### Crystals that contain niobium, calculated band gaps

Calculations with G0W0@PBE in VASP gave band gaps for 13 crystals that contain niobium, as tabulated below. All structures had been relaxed with PBEsol before these calculations. The mean atomic mass is not a calculated result. It follows from the formula.

```
crystal,structure,band gap (eV),mean atomic mass (u)
KNbO3,P4mm,2.8,36.0
NaNbO3,cubic perovskite,2.7,32.8
NbInO4,P-4m2,3.2,45.3
LiNb2HO6,R3,4.2,29.0
YScTaNbO8,P2,5.4,44.6
KNbS3,R3m,1.0,45.6
YScNb2O8,P2,5.0,37.3
NaNbS3,R3c,1.4,42.4
Sc2TaNbO8,P1,4.2,41.0
Na2NbSbO6,P4/mmm,2.4,35.7
LiNbO3,cubic perovskite,2.7,29.6
Li2NbBiO6,R3,2.7,41.2
CsCaHfNbO6,F-43m,3.8,54.0
```

Mean atomic mass does not follow band gap in any clear way across this table.